Table of longitudinal speed of sound, volume per atom and density for crystals of four elements

The longitudinal speed of sound, volume per atom and density listed here for 16 crystals of four elements are calculated values (r2SCAN, the unnamed code). Unlike the other columns, the mean atomic mass is fixed by the formula alone.

\begin{tabular}{lrrrrr}
\hline
crystal & structure & mean atomic mass (u) & longitudinal speed of sound (km/s) & volume per atom (Å³) & density (g/cm³) \\
\hline
HfNbV2N4 & P-6m2 & 53.7 & 7.846 & 9.8 & 9.06 \\
Al4SiSnO10 & Amm2 & 25.9 & 8.960 & 10.1 & 4.28 \\
ZrTi2NbN4 & P4mm & 42.0 & 8.735 & 10.5 & 6.62 \\
Ta3Mo3C4N2 & P2 & 75.6 & 7.421 & 10.7 & 11.73 \\
HfTaNb2C4 & I-4m2 & 74.2 & 7.472 & 11.5 & 10.73 \\
Sc7Ga5Ge6O30 & P1 & 32.9 & 7.388 & 12.0 & 4.55 \\
ZrTiPb2O6 & P4mm & 64.9 & 4.657 & 13.7 & 7.88 \\
BaNbSbO6 & P312 & 49.8 & 5.231 & 15.8 & 5.23 \\
Sc4Pd3PtSb4 & P-43m & 98.4 & 4.876 & 21.3 & 7.68 \\
Al3CuP2Te2 & P-4m2 & 57.7 & 5.457 & 23.7 & 4.04 \\
In3Ag3Te5Se & Cm & 115.4 & 3.382 & 26.5 & 7.24 \\
Cu2HgSiTe4 & I-42m & 108.3 & 3.653 & 28.0 & 6.42 \\
In4SbAs2P & P3m1 & 95.2 & 4.088 & 29.4 & 5.38 \\
GaIn3Sb2As2 & Fmm2 & 100.9 & 3.988 & 30.2 & 5.56 \\
ZnCd3Te2Se2 & P3m1 & 102.0 & 3.434 & 30.4 & 5.57 \\
KNaAl2Te4 & I422 & 78.3 & 3.091 & 31.2 & 4.17 \\
\hline
\end{tabular}

No crystal in the table exceeds Al4SiSnO10 in longitudinal speed of sound (8.960 km/s), and none falls below KNaAl2Te4 (3.091 km/s). On the whole, the volume per atom is smaller for crystals whose longitudinal speed of sound is higher. An exception: Al3CuP2Te2 has a higher longitudinal speed of sound than ZrTiPb2O6 (5.457 km/s against 4.657 km/s), yet its volume per atom is larger (23.7 Å³ against 13.7 Å³). The 3 crystals that contain nitrogen have a mean longitudinal speed of sound of 8.001 km/s, the others one of 5.052 km/s.